Each row of the table below is one of 6 crystals of space group Immm that contain silicon. The columns give the lattice parameter c, shear modulus and minimum optical phonon frequency, which we calculated with PET-MAD-S 1.6 in UPET.

```
crystal    c (Å)  shear modulus (GPa)  min. optical phonon at Γ (cm⁻¹)
WMo3Si8    9.062                  179                           180.39
W3MoSi8    9.044                  175                           167.70
WSiGe2O8   6.294                  141                           164.36
HfSiGe2O8  6.452                  131                          -179.85
SiGe2SnO8  6.382                  129                            25.16
TiTaSi2    7.515                   73                           -44.03
```

As a rule, a higher shear modulus went along with a higher minimum optical phonon frequency in this table. The rule was a tendency, and it had exceptions. The trend did not hold for every pair. HfSiGe2O8 had the higher shear modulus (131 GPa against 129 GPa), yet its minimum optical phonon frequency (-179.85 cm⁻¹) was lower than that of SiGe2SnO8 (25.16 cm⁻¹).

In the table above, a negative phonon frequency stood for an imaginary frequency. Such a value showed that the structure was not stable in this form.